# Computed density, density of states near the Fermi level and mean nearest-neighbour distance for a set of crystals that contain niobium

For 14 crystals that contain niobium, we report the density, density of states near the Fermi level and mean nearest-neighbour distance as obtained from calculations with BLYP, run in SIESTA. The mean atomic mass in the table is not a result of the calculations but follows directly from the chemical formula.

| crystal | structure | density (g/cm³) | DOS within 0.2 eV of the Fermi level (states/eV per atom) | mean atomic mass (u) | mean nearest-neighbour distance (Å) |
|---|---|---|---|---|---|
| Nb4AsP3 | C2 | 6.450 | 0.191 | 67.4 | 2.595 |
| Sr2HfNbO6 | P4/mmm | 6.317 | 0.294 | 54.3 | 2.235 |
| NbSnPb2O6 | P4/mmm | 7.982 | 0.229 | 72.2 | 2.237 |
| Sr2ZrNbO6 | P4/mmm | 5.238 | 0.274 | 45.5 | 2.236 |
| Nb3Ga | Pm-3n | 7.961 | 1.611 | 87.1 | 2.707 |
| TaNb3C2N2 | Pmm2 | 9.056 | 0.590 | 64.0 | 2.276 |
| ZrNb2N3 | Immm | 7.490 | 0.400 | 53.2 | 2.243 |
| Ca2NbSbO6 | P4/mmm | 4.350 | 0.146 | 39.1 | 2.233 |
| SrNb2C2 | P2/m | 5.349 | 0.520 | 59.5 | 2.257 |
| Ca2LaNbO6 | P4/mmm | 4.069 | 0.175 | 40.8 | 2.284 |
| NbN | rock salt | 7.852 | 0.551 | 53.5 | 2.244 |
| NbRe | Cmmm | 13.665 | 0.636 | 139.6 | 2.794 |
| NbVO4 | Cmmm | 4.987 | 0.609 | 34.6 | 2.022 |
| Ca2NbBiO6 | P4/mmm | 4.994 | 0.122 | 47.8 | 2.262 |

- In general, the mean atomic mass follows the mean nearest-neighbour distance: where the mean nearest-neighbour distance is larger, the mean atomic mass is usually higher too.
- One departure from this trend is Ca2LaNbO6: its mean nearest-neighbour distance of 2.284 Å is larger than that of NbSnPb2O6 (2.237 Å), yet its mean atomic mass, 40.8 u, is lower than the 72.2 u of NbSnPb2O6.
- Of all entries, NbRe has the largest mean nearest-neighbour distance, at 2.794 Å, while NbVO4 has the smallest mean nearest-neighbour distance, at 2.022 Å.